# Table of density and band gap for crystals of space group Ibam

This table contains calculated values of density and band gap for 6 crystals of space group Ibam. The calculations used PBE and were carried out in the unnamed plane-wave code. The mean atomic mass is not a calculated result. It follows directly from the chemical formula.

| crystal | mean atomic mass (u) | density (g/cm³) | band gap (eV) |
|---|---|---|---|
| PN2 | 19.7 | 2.19 | 0.00 |
| BP | 20.9 | 2.81 | 0.00 |
| ZnSe2 | 74.4 | 5.25 | 0.86 |
| In2CdO2 | 74.8 | 6.17 | 0.32 |
| BeTe2 | 88.1 | 5.61 | 0.23 |
| Zr | 91.2 | 6.47 | 0.00 |

No clear relation between band gap and density is seen in this table.